## Calculated heat capacity at 300 K, band gap and lattice parameter a of crystals of space group P-43m that contain oxygen

Here we compare 8 crystals of space group P-43m that contain oxygen in terms of their heat capacity at 300 K, band gap and lattice parameter a. The values were computed with PBEsol, using VASP.

<table>
<tr><th>crystal</th><th>isobaric heat capacity at 300 K (J/(K·mol of atoms))</th><th>band gap (eV)</th><th>a (Å)</th></tr>
<tr><td>Zn4Te3O</td><td>23.8</td><td>0.000</td><td>5.6923</td></tr>
<tr><td>Zn4SeO3</td><td>21.6</td><td>0.000</td><td>4.8235</td></tr>
<tr><td>Zn4TeO3</td><td>22.3</td><td>0.000</td><td>4.9358</td></tr>
<tr><td>Zn4Se3O</td><td>23.2</td><td>0.247</td><td>5.3674</td></tr>
<tr><td>Zn4SO3</td><td>21.0</td><td>0.357</td><td>4.7546</td></tr>
<tr><td>Zn4S3O</td><td>22.2</td><td>1.010</td><td>5.1588</td></tr>
<tr><td>MgZn3O4</td><td>19.7</td><td>1.246</td><td>4.5587</td></tr>
<tr><td>Mg3ZnO4</td><td>18.7</td><td>2.655</td><td>4.5641</td></tr>
</table>

There is a general tendency for the heat capacity at 300 K to be higher where the lattice parameter a is larger. One exception is Zn4S3O: its lattice parameter a of 5.1588 Å is larger than that of Zn4TeO3 (4.9358 Å), but its heat capacity at 300 K, 22.2 J/(K·mol of atoms), is lower than the 22.3 J/(K·mol of atoms) of Zn4TeO3. A clear group trend appears in Zn4SO3 21.0 J/(K·mol of atoms), Zn4SeO3 21.6 J/(K·mol of atoms), Zn4TeO3 22.3 J/(K·mol of atoms), where the heat capacity at 300 K increases step by step as one element moves down its group. In this set, no crystal exceeds Zn4Te3O in heat capacity at 300 K (23.8 J/(K·mol of atoms)), and none falls below Mg3ZnO4 (18.7 J/(K·mol of atoms)).